# Calculated volume per atom and net spin moment per atom of crystals that contain silver

We calculated the volume per atom and net spin moment per atom of 9 crystals that contain silver. The calculations used PBE+U and were run in VASP 6.6.1. The mean atomic mass comes from the formula, not from the calculations.

| crystal | structure | mean atomic mass (u) | volume per atom (Å³) | net moment per atom (μB) |
|---|---|---|---|---|
| MnAgRhO4 | Imma | 47.10 | 12.41 | 0.43 |
| Na2Mn6AgO12 | P-3 | 32.17 | 10.72 | 1.00 |
| VMn3Ag4O8 | P2/m | 48.45 | 13.08 | 0.88 |
| Ni2Ag2Si2O7 | Ama2 | 38.56 | 13.09 | 0.31 |
| Rb2Fe3AgF12 | C2/m | 37.46 | 16.74 | 0.28 |
| VAgAs2O7 | P-1 | 38.24 | 13.45 | 0.18 |
| Mn3NiAg4O8 | C2/m | 48.94 | 11.86 | 0.81 |
| Gd2Al5Ag5 | Pmmm | 82.40 | 19.44 | 0.00 |
| FeAg2F5 | I4_1/amd | 45.82 | 19.04 | 0.62 |

At the top of the range in volume per atom is Gd2Al5Ag5, with 19.44 Å³. At the bottom is Na2Mn6AgO12, with 10.72 Å³. As a tendency, the net spin moment per atom is smaller in crystals whose volume per atom is larger. Compare FeAg2F5 with Ni2Ag2Si2O7. The volume per atom is 19.04 Å³ for FeAg2F5 and 13.09 Å³ for Ni2Ag2Si2O7. The net spin moment per atom is 0.62 μB for FeAg2F5 and 0.31 μB for Ni2Ag2Si2O7, so it is larger for the crystal with the larger volume per atom. The 6 crystals that contain oxygen have a mean volume per atom of 12.44 Å³. The others have a mean of 18.41 Å³. The volume per atom of VMn3Ag4O8 is 13.08 Å³, close to the 13.09 Å³ of Ni2Ag2Si2O7. The net spin moment per atom, however, is 0.88 μB for VMn3Ag4O8 and 0.31 μB for Ni2Ag2Si2O7. Some of these crystals exist only on paper. The calculations do not show whether all of them can be made.